Computed volume per atom, density and band gap of crystals of space group P3m1 that contain tellurium

Calculations with r2SCAN+D3(BJ) in VASP yield the volume per atom, density and band gap for 9 crystals of space group P3m1 that contain tellurium. These values make up the table. The mean atomic mass in the table comes from the chemical formula, not from the calculations.

```
crystal    volume per atom (Å³)  mean atomic mass (u)  density (g/cm³)  band gap (eV)
Hf2TeSeS2                24.799                 104.6             7.00          0.000
PtTeSe                   22.425                 133.9             9.91          0.000
Re2TeSeS2                20.012                 107.2             8.89          0.000
HgCdTe2                  34.829                 142.1             6.77          0.217
WMoTe2Se2                22.894                 115.5             8.38          0.650
PTeI                     29.663                  95.2             5.33          0.919
SbTeI                    36.447                 125.4             5.71          1.031
AsTeI                    31.863                 109.8             5.72          1.176
BiTeI                    38.596                 154.5             6.65          1.495
```

Consider PTeI 0.919 eV, AsTeI 1.176 eV, SbTeI 1.031 eV, BiTeI 1.495 eV. These crystals differ in a single element from one group, yet their band gap changes direction within the series. As a rule, a larger band gap goes with a larger volume per atom, though the rule need not hold for every pair. The tendency does not hold for PTeI and HgCdTe2. Although the band gap is larger for PTeI, at 0.919 eV compared with 0.217 eV, its volume per atom of 29.663 Å³ is smaller than the 34.829 Å³ of HgCdTe2. The 4 crystals that contain iodine have a mean band gap of 1.155 eV. The others average 0.173 eV.